**Calculated distance to the site's neighbours and change in volume per atom of point defects in crystals that contain sulfur**

The following entries cover 10 point defects in crystals that contain sulfur. Their distance to the site's neighbours and change in volume per atom are calculated values, obtained with PW91 in SIESTA.

\begin{tabular}{lrrrr}
\hline
crystal & crystal structure & defect & mean distance to neighbours (Å) & change in volume (\%) \\
\hline
LiCo2S2O2 & Cm & 25\% P & 2.27 & 8.05 \\
Ni3S4 & Fd-3m & 8.33\% Ga & 2.43 & 2.10 \\
CdPb3S4 & Pmmm & 16.7\% Sb & 2.84 & -1.28 \\
Cd2SeS & P3m1 & 5.56\% Ag & 2.63 & -0.47 \\
Zn8SeS7 & Pm & 12.5\% Al & 2.34 & 2.12 \\
MgZn2Cd3S6 & P3m1 & Ag-doped, cell of 36 atoms & 2.50 & -0.53 \\
Zn2SeS & Pmn2\_1 & 25\% As & 2.45 & 1.82 \\
Zn2HgS3 & P6\_3mc & In-doped, cell of 36 atoms & 2.59 & 0.91 \\
CdZnS2 & P3m1 & Al-doped, cell of 36 atoms & 2.38 & 1.40 \\
ZnS & Imm2 & 12.5\% P, +0.75\% biaxial strain in the (110) plane & 2.32 & 0.40 \\
\hline
\end{tabular}

In this table the largest change in volume per atom belongs to LiCo2S2O2 with 25% P (8.05 %) and the smallest to CdPb3S4 with 16.7% Sb (-1.28 %). As a rule, though not without exceptions, the crystals whose change in volume per atom is larger have the smaller distance to the site's neighbours. One exception is Ni3S4 with 8.33% Ga: its change in volume per atom of 2.10 % is larger than the 0.40 % of ZnS with 12.5% P, but its distance to the site's neighbours, 2.43 Å, is larger than that of ZnS with 12.5% P, 2.32 Å. Among the entries, 4 crystals contain cadmium. Their mean change in volume per atom is -0.22 %, while that of the others is 2.57 %.